Crystals of space group P2/m that contain nitrogen compared by lattice parameter b and maximum zone-centre phonon frequency without LO shift

For 11 crystals of space group P2/m that contain nitrogen we give the lattice parameter b and maximum zone-centre phonon frequency without LO shift. All values were computed with PET-OMat-S using UPET 0.3.1. Bear in mind that some of these crystals exist only on paper, and calculations like these cannot tell whether all of them can be made.

| crystal | b (Å) | max. phonon at Γ, no LO shift (cm⁻¹) |
|---|---|---|
| YScB2N4 | 2.674 | 820.64 |
| VWCN | 2.879 | 795.11 |
| TiNbN2 | 3.055 | 571.79 |
| ZrTi2CrN4 | 3.071 | 614.22 |
| HfNb2N3 | 3.172 | 533.00 |
| YSc7N8 | 3.231 | 635.84 |
| ZrHf2MoN4 | 3.234 | 546.25 |
| YScGaInN4 | 3.238 | 606.51 |
| Zr5HfN6 | 3.241 | 494.66 |
| Zr7HfN8 | 3.243 | 498.08 |
| Zr6HfRuN8 | 3.245 | 554.39 |

The extremes of lattice parameter b are Zr6HfRuN8 with 3.245 Å and YScB2N4 with 2.674 Å. Crystals with a larger lattice parameter b mostly have a lower maximum zone-centre phonon frequency without LO shift. YSc7N8 and TiNbN2 go against this: YSc7N8 has the larger lattice parameter b (3.231 Å against 3.055 Å), yet its maximum zone-centre phonon frequency without LO shift is higher (635.84 cm⁻¹ against 571.79 cm⁻¹). The 5 crystals that contain hafnium have a mean lattice parameter b of 3.227 Å. The others average 3.025 Å. With almost equal lattice parameters b, 3.231 Å for YSc7N8 and 3.241 Å for Zr5HfN6, the two still differ clearly in maximum zone-centre phonon frequency without LO shift (635.84 cm⁻¹, 494.66 cm⁻¹).